**Calculated volumes per atom of crystals of space group P4/mmm**

Below are the volumes per atom of 6 crystals of space group P4/mmm. These were computed, not measured. We used PET-MAD-S 1.6 as run in UPET. We did not calculate the mean atomic mass. We read it off the chemical formula.

| crystal | mean atomic mass (u) | volume per atom (Å³) |
|---|---|---|
| InAu6Sn | 177 | 18.89 |
| NiCuHg2 | 131 | 15.61 |
| ZnAg | 87 | 15.56 |
| CoRuSi2 | 54 | 11.40 |
| AlGaF6 | 26 | 12.47 |
| MoS2O9 | 25 | 11.08 |

Mean atomic mass and volume per atom tended to rise together. A higher mean atomic mass usually came with a larger volume per atom. The tendency failed for CoRuSi2 and AlGaF6. CoRuSi2 had a higher mean atomic mass (54 u against 26 u). But its volume per atom of 11.40 Å³ was smaller than the 12.47 Å³ of AlGaF6. InAu6Sn had the largest volume per atom in the table, 18.89 Å³. MoS2O9 had the smallest, 11.08 Å³.